Change in volume per atom and distance to the site's neighbours, calculated with LDA in Quantum ESPRESSO, for 9 chlorine-doped crystals. Values are below.

| crystal | crystal structure | defect | change in volume (%) | mean distance to neighbours (Å) |
|---|---|---|---|---|
| SbPO5 | C2/c | Cl-doped, cell of 28 atoms | 6.3 | 2.019 |
| AlGaIn2O6 | P-6m2 | Cl-doped, cell of 40 atoms | 4.0 | 2.205 |
| VO2 | P4_2/mnm | Cl-doped, cell of 24 atoms | 4.1 | 2.300 |
| NbCrAlC | P6_3mc | Cl-doped, cell of 32 atoms | 2.7 | 2.313 |
| Mg2TiO4 | P4_122 | Cl-doped, cell of 28 atoms | 3.7 | 2.411 |
| TaNbC2 | P-6m2 | Cl-doped, cell of 32 atoms | 3.4 | 2.505 |
| TaNbCN | R3m | Cl-doped, cell of 28 atoms | 3.1 | 2.527 |
| Zn2CdSe3 | P3m1 | Cl-doped, cell of 24 atoms | 0.9 | 2.611 |
| SrO | rock salt | Cl-doped, cell of 32 atoms | 2.6 | 2.736 |

Change in volume per atom and distance to the site's neighbours tend to move in opposite directions here. There are exceptions. Cl-doped TaNbC2 is an exception with respect to Cl-doped NbCrAlC. Its change in volume per atom is larger (3.4 % against 2.7 %), but its distance to the site's neighbours is larger (2.505 Å against 2.313 Å).